# Results for crystals that contain germanium: bulk modulus and maximum zone-centre phonon frequency without LO shift

Each row gives bulk modulus and maximum zone-centre phonon frequency without LO shift for one of 8 crystals that contain germanium. The values come from HSE06 calculations in the unnamed code.

\begin{tabular}{lrr}
\hline
crystal & bulk modulus (GPa) & max. phonon at Γ, no LO shift (cm⁻¹) \\
\hline
Pt4SiGe (P4/mmm) & 212.2 & 389.8 \\
V6GeSn (Pm-3) & 195.5 & 285.0 \\
MnCoIrGe (F-43m) & 181.6 & 261.1 \\
TaGe (rock salt) & 168.6 & 245.6 \\
Cu7Ge (Fm-3m) & 128.0 & 231.1 \\
SrCuAgGe2 (I-4m2) & 69.3 & 214.7 \\
SrZnCuGe2 (I-4m2) & 68.0 & 227.1 \\
Zn2Ge (antifluorite) & 67.6 & 156.9 \\
\hline
\end{tabular}

- The bulk modulus ranges from 67.6 GPa for Zn2Ge to 212.2 GPa for Pt4SiGe.
- A higher bulk modulus tends to go with a higher maximum zone-centre phonon frequency without LO shift. This is a tendency, not a strict rule.
- SrCuAgGe2 and SrZnCuGe2 go against this tendency. SrCuAgGe2 has the higher bulk modulus of the two (69.3 GPa against 68.0 GPa). Yet its maximum zone-centre phonon frequency without LO shift is lower: 214.7 cm⁻¹ against 227.1 cm⁻¹.
- Of the crystals listed, 3 contain copper. Their mean bulk modulus is 88.4 GPa, against 165.1 GPa for the others.